This memo covers 15 crystals of three elements. Their onset of strong absorption, median optical transition energy and extinction coefficient at 589 nm come from r2SCAN (shifted to the r2SCANh gap) calculations run in VASP and are given in the table that follows.

```
crystal  structure  onset of absorption above 10 per μm (eV)  median optical transition energy (eV)  extinction coefficient at 589 nm
VCuO3          R-3                                       1.6                                  2.502                              3.25
MgPbP2       I-42d                                       2.0                                  3.851                              0.85
VAuO3          R-3                                       2.1                                  3.862                              0.58
MgAs3P          Pc                                       2.2                                  4.635                              0.33
MgAs2P2     P2_1/c                                       2.4                                  4.924                              0.22
VAgO3          R-3                                       2.8                                  5.188                              0.00
Mg2AsP7         P1                                       2.8                                  5.277                              0.13
ScCuS2       P-4m2                                       3.0                                  5.451                              0.00
CuInS2       P-4m2                                       2.4                                  5.614                              0.34
CuBSe2       I-42d                                       3.3                                  5.768                              0.00
YCuS2        P-4m2                                       3.2                                  6.195                              0.00
LiVO3          R-3                                       4.1                                  7.091                              0.00
Ba2SnO4     I4/mmm                                       5.1                                 10.105                              0.00
ZnGeO3         R3c                                       4.9                                 11.481                              0.00
ZnSiO3         R3c                                       7.1                                 13.829                              0.00
```

Sorting by median optical transition energy and by onset of strong absorption gives broadly similar orders, since crystals with a higher median optical transition energy tend to have a higher onset of strong absorption. A counterexample: CuInS2 (median optical transition energy 5.614 eV, onset of strong absorption 2.4 eV) and VAgO3 (median optical transition energy 5.188 eV, onset of strong absorption 2.8 eV). The median optical transition energy of CuInS2 is higher, yet its onset of strong absorption is lower. The highest onset of strong absorption in the table belongs to ZnSiO3, and the lowest onset of strong absorption belongs to VCuO3.